# Calculated change in volume per atom and gap between filled and empty levels for point defects in crystals that contain bismuth

I ran r2SCAN calculations in the unnamed code for 15 point defects in crystals that contain bismuth, and the table gives the resulting change in volume per atom and gap between filled and empty levels.

```
crystal    crystal structure                      defect  change in volume (%)  gap between filled and empty levels (eV)
InAg2BiS4             Pmn2_1  Si-doped, cell of 32 atoms                −1.847                                     0.000
MgBi2O6             P4_2/mnm                    6.25% As                −1.680                                     0.076
AlCdBiTe                 R3m  Se-doped, cell of 28 atoms                −1.433                                     0.386
Bi2SeO2               I4/mmm                      10% In                −1.200                                     1.101
La3Au3Bi4              I-43d  Ge-doped, cell of 40 atoms                −0.791                                     0.000
Ca2NbBiO6               Amm2  Pb-doped, cell of 40 atoms                −0.646                                     3.447
Al4Bi2O9                Pbam  Sb-doped, cell of 30 atoms                −0.540                                     3.204
TaBiO4                   P-1  Zr-doped, cell of 24 atoms                −0.401                                     0.182
Bi5Sb3                   R3m                       5% Sn                −0.277                                     0.000
La4BiSb3               Pm-3m  Te-doped, cell of 32 atoms                −0.247                                     0.000
AgMo2BiO8                I-4   W-doped, cell of 24 atoms                 0.246                                     2.370
AlBiO3                   R3c                    7.14% Sb                 0.286                                     3.344
Bi2TeO2               I4/mmm  Sb-doped, cell of 25 atoms                 0.791                                     0.000
BiFeO3                   R3c  As-doped, cell of 40 atoms                 3.410                                     0.672
BiVO4               I4_1/amd   P-doped, cell of 36 atoms                 6.211                                     1.067
```

Of all the crystals in the table, P-doped BiVO4 came out with the largest change in volume per atom, 6.211 %, while Si-doped InAg2BiS4 came out with the smallest change in volume per atom, −1.847 %. The change in volume per atom did not follow the gap between filled and empty levels in any clear way here.